**Mean nearest-neighbour distance, lattice parameter b and density of crystals of space group Pm that contain silicon**

Calculated mean nearest-neighbour distance, lattice parameter b and density for 19 crystals of space group Pm that contain silicon (MACE-MPA-0, MACE).

```
crystal         mean nearest-neighbour distance (Å)  b (Å)  density (g/cm³)
HfSi4GeN8                                     1.766  3.038            4.744
HfSi3Ge2N8                                    1.785  3.077            5.072
SiGeSn4N8                                     1.901  3.299            5.386
Si5SnC6                                       1.911  3.170            4.016
Si4Ge3Sn2Pb2C5                                2.091  3.478            6.099
Ni7IrSi6Ge2                                   2.315  3.341            7.429
CoNi3Si2Ge2                                   2.315  3.312            7.125
Ni2PtIrSi4                                    2.346  3.462            9.443
CoPdSiGe                                      2.363  3.423            7.909
CoIr5Si2Ge                                    2.366  3.727           15.439
CoPt2RuSi4                                    2.368  3.411            9.740
CoNiPd2Si2Sn2                                 2.393  3.582            8.072
Ti2Ni2Si3Ge                                   2.396  2.920            5.519
CoPd6PtSi8                                    2.409  3.387            8.058
NiAu2PdSi4                                    2.427  3.476            9.213
ZrTi2MoSi4                                    2.487  3.675            5.358
Pd3PtSiGe3                                    2.491  3.576            9.787
ZrTi2PtSi4                                    2.491  3.730            6.659
Mg2In2HgSi                                    2.852  4.163            6.106
```

On the whole, crystals with a larger lattice parameter b also have a larger mean nearest-neighbour distance, though not without exception. Si4Ge3Sn2Pb2C5 goes against this: its lattice parameter b is larger than that of Ti2Ni2Si3Ge (3.478 Å against 2.920 Å), yet its mean nearest-neighbour distance of 2.091 Å is smaller than the 2.396 Å of Ti2Ni2Si3Ge.

Averaged over the 3 crystals that contain nitrogen, the lattice parameter b is 3.138 Å. The remaining crystals average 3.490 Å. Of all entries, Mg2In2HgSi shows the largest lattice parameter b (4.163 Å) and Ti2Ni2Si3Ge the smallest (2.920 Å).